Shear modulus and linear thermal expansion coefficient at 300 K across crystals of space group Pnma

For 17 crystals of space group Pnma, the table gives shear modulus and linear thermal expansion coefficient at 300 K. Everything in it was computed with r2SCAN in VASP.

```
crystal	shear modulus (GPa)	linear thermal expansion at 300 K (×10⁻⁶/K)
TlAgTe	12	29
TlAgS	11	20
Mg2Ge	29	19
CaF2	36	19
SrH2	27	15
BaH2	18	15
CaH2	35	15
ZrPdSi	98	8
ZrNiSi	107	8
TaPtSi	82	8
NbPtSi	92	8
ZrPtSi	109	8
HfPtSi	111	8
MoP	120	7
ZrMoSi	107	6
HfRuSi	99	6
HfWSi	118	6
```

Of all the crystals listed, MoP has the highest shear modulus and TlAgS the lowest shear modulus: 120 GPa and 11 GPa, respectively. As a rule, a higher shear modulus goes along with a smaller linear thermal expansion coefficient at 300 K in this table, though it doesn't hold for every pair.

One exception is HfPtSi compared with HfRuSi: the shear modulus of HfPtSi is higher (111 GPa against 99 GPa), but its linear thermal expansion coefficient at 300 K is larger, at 8 ×10⁻⁶/K against 6 ×10⁻⁶/K. A further case is CaF2 versus SrH2: with 36 GPa against 27 GPa, CaF2 has a higher shear modulus, but with 19 ×10⁻⁶/K against 15 ×10⁻⁶/K, its linear thermal expansion coefficient at 300 K is larger.